## Formation energy and mean nearest-neighbour distance of crystals that contain hafnium

Using SevenNet-0 as implemented in SevenNet, the formation energy and mean nearest-neighbour distance of 7 crystals that contain hafnium were calculated. The results are shown below.

```
crystal    structure  formation energy (eV/atom)  mean nearest-neighbour distance (Å)
HfSi3PbO9      P-6c2                       −2.79                                 1.74
HfPbO3          Amm2                       −2.61                                 2.12
ZrHfCrN3        I4mm                       −1.25                                 2.20
ZrHfCN          P2/m                       −1.40                                 2.31
Hf4Co7Ge6      Im-3m                       −0.62                                 2.52
HfNb2N3       I4/mmm                       −1.30                                 2.18
Hf2TiNbN4       Cmmm                       −1.59                                 2.20
```

Taken as a whole, the table shows a tendency for the mean nearest-neighbour distance to be larger in crystals whose formation energy is higher. Not every pair follows the pattern. For ZrHfCrN3 and ZrHfCN, the formation energies are −1.25 eV/atom and −1.40 eV/atom, so ZrHfCrN3 has the higher formation energy, yet the mean nearest-neighbour distances are 2.20 Å and 2.31 Å, and the mean nearest-neighbour distance of ZrHfCrN3 is the smaller one. At −0.62 eV/atom, the formation energy of Hf4Co7Ge6 is the highest listed here. The lowest value, −2.79 eV/atom, is that of HfSi3PbO9.